### Effective hole mass, effective electron mass and minimum direct gap of crystals that contain oxygen

Calculated effective hole mass, effective electron mass and minimum direct gap for 9 crystals that contain oxygen (LDA, ABINIT). These calculations use geometries relaxed earlier with PBE. Mean atomic mass comes straight from the formula, not from the calculations.

| crystal | structure | mean atomic mass (u) | hole mass (mₑ) | electron mass (mₑ) | minimum direct gap (eV) |
|---|---|---|---|---|---|
| LiYSO | P3m1 | 36 | 0.81 | 0.8 | 2.346 |
| ZrHfPb2O6 | P4mm | 78 | 0.60 | 0.3 | 2.312 |
| NaLiNb2O4 | P-3m1 | 35 | 0.66 | 1.2 | 1.585 |
| LiYSeO | P3m1 | 48 | 0.58 | 0.8 | 1.584 |
| RbBiO2 | R-3m | 82 | 1.85 | 0.3 | 1.551 |
| NaBiO2 | R-3m | 66 | 2.49 | 0.3 | 1.502 |
| TiSiO4 | P-42_1m | 23 | 1.89 | 2.0 | 1.491 |
| NaLiV2O4 | P-3m1 | 24 | 0.91 | 1.3 | 1.168 |
| TiSiO4 | Cmmm | 23 | 1.86 | 0.8 | 0.997 |

On the whole, crystals with a larger effective hole mass have a smaller minimum direct gap, though not without exception. The trend fails for LiYSO and LiYSeO. Although the effective hole mass of LiYSO is larger (0.81 mₑ, against 0.58 mₑ), its minimum direct gap is larger, at 2.346 eV against 1.584 eV. For RbBiO2 and TiSiO4 (Cmmm) the effective hole mass is almost equal (1.85 mₑ, 1.86 mₑ), while the minimum direct gap is 1.551 eV for the first and 0.997 eV for the second.